Films that contain potassium, calculated electron affinity, band gap and ionisation energy

This table holds calculated electron affinity, band gap and ionisation energy for 12 films that contain potassium. The method is HSE06@PBE, and the program is GPAW. Structural relaxation used a different method, PBEsol.

<table>
<tr><th>crystal</th><th>crystal structure</th><th>film</th><th>electron affinity (eV)</th><th>band gap (eV)</th><th>ionisation energy (eV)</th></tr>
<tr><td>K3Ag2Bi5S10(11-20)</td><td>–</td><td>10 Å, Ag at the surface</td><td>4.3</td><td>1.390</td><td>5.72</td></tr>
<tr><td>KInS2(110)</td><td>I-42d</td><td>10.1 Å</td><td>2.8</td><td>3.222</td><td>6.05</td></tr>
<tr><td>K2Be2AsP(11-20)</td><td>P-6m2</td><td>5.7 Å</td><td>2.2</td><td>2.167</td><td>4.34</td></tr>
<tr><td>K2PtH4(100)</td><td>I4/mmm</td><td>8.5 Å</td><td>2.1</td><td>3.845</td><td>5.91</td></tr>
<tr><td>KLaHf2O6(100)</td><td>I-42m</td><td>11.4 Å</td><td>1.6</td><td>5.539</td><td>7.09</td></tr>
<tr><td>KCSN(010)</td><td>Pbcm</td><td>9.9 Å</td><td>1.3</td><td>5.338</td><td>6.66</td></tr>
<tr><td>KYF4(11-20)</td><td>R-3m</td><td>5.9 Å</td><td>1.3</td><td>8.371</td><td>9.65</td></tr>
<tr><td>CsKS(110)</td><td>half-Heusler</td><td>5.5 Å</td><td>1.2</td><td>2.596</td><td>3.75</td></tr>
<tr><td>K4C4S3N4O(010)</td><td>–</td><td>13 Å, O at the surface</td><td>1.1</td><td>5.324</td><td>6.39</td></tr>
<tr><td>K2Na4S3(111)</td><td>–</td><td>11 Å, K at the surface</td><td>0.8</td><td>2.234</td><td>3.07</td></tr>
<tr><td>K2HgO2(100)</td><td>I4/mmm</td><td>3.9 Å</td><td>0.8</td><td>3.242</td><td>4.06</td></tr>
<tr><td>KF(001)</td><td>rock salt</td><td>5.3 Å</td><td>0.7</td><td>7.060</td><td>7.77</td></tr>
</table>

Of all entries, KYF4(11-20) has the largest band gap (8.371 eV) and K3Ag2Bi5S10(11-20) the smallest (1.390 eV). Crystals with a larger band gap mostly have a higher ionisation energy as well. Against this tendency, the band gap of CsKS(110) exceeds that of K3Ag2Bi5S10(11-20) (2.596 eV against 1.390 eV), while its ionisation energy is lower: 3.75 eV against 5.72 eV.